The table holds calculated band gaps. It covers 7 crystals of three elements. The calculations used G0W0@PBEsol in VASP. The atomic positions and cells were relaxed with PBE before this step. The mean atomic mass is not a calculated result. It follows from the formula.

| crystal | band gap (eV) | mean atomic mass (u) |
|---|---|---|
| CsPbI3 (cubic perovskite) | 2.216 | 144.16 |
| LaTaO4 (P-4m2) | 3.294 | 63.98 |
| PbTiO3 (R32) | 1.404 | 60.61 |
| YIn2N3 (Immm) | 0.673 | 60.09 |
| Al3BAs4 (P-43m) | 1.012 | 48.93 |
| Zr2GeO6 (C222) | 6.607 | 39.01 |
| TiGeO4 (Cmmm) | 2.809 | 30.75 |

The band gap is largest for Zr2GeO6, 6.607 eV, and smallest for YIn2N3, 0.673 eV. In this table the mean atomic mass and the band gap show no clear relation. The mean band gap is 3.529 eV for the 4 crystals that contain oxygen, and 1.300 eV for the rest.